# Crystals of space group Cm that contain sulfur, calculated minimum direct gap, effective hole mass and volume per atom

VASP calculations with PBE+D3(BJ) gave the minimum direct gap, effective hole mass and volume per atom of the 10 crystals of space group Cm that contain sulfur tabulated below.

| crystal | minimum direct gap (eV) | hole mass (mₑ) | volume per atom (Å³) |
|---|---|---|---|
| NbPS4 | 0.587 | 0.656 | 17.75 |
| ZrHf3Se2S6 | 0.427 | 0.265 | 22.32 |
| Hf5Se4S6 | 0.641 | 0.550 | 22.73 |
| GaIn3S4 | 0.839 | 0.284 | 24.97 |
| WMo2Se4S2 | 1.216 | 0.829 | 18.95 |
| Ga4Te2SeS | 0.536 | 0.226 | 26.42 |
| Mo3Te2Se3S | 1.180 | 1.156 | 21.07 |
| W2Mo2Se5S3 | 1.216 | 0.822 | 18.85 |
| Pt2Sn2SeS7 | 1.167 | 0.583 | 21.04 |
| BiSb3S6 | 0.315 | 0.354 | 24.17 |

Ga4Te2SeS has the largest volume per atom in the table (26.42 Å³), NbPS4 the smallest volume per atom (17.75 Å³). Where the volume per atom is larger, the effective hole mass is mostly smaller. Mo3Te2Se3S and NbPS4 run against the tendency. Mo3Te2Se3S has the larger volume per atom, 21.07 Å³ against 17.75 Å³, yet the larger effective hole mass, 1.156 mₑ against 0.656 mₑ. Mo3Te2Se3S and Pt2Sn2SeS7 have nearly the same volume per atom (21.07 Å³ and 21.04 Å³) but clearly different effective hole mass (1.156 mₑ and 0.583 mₑ). Averaged over the 3 crystals that contain molybdenum, the volume per atom is 19.62 Å³. Over the others it is 22.77 Å³.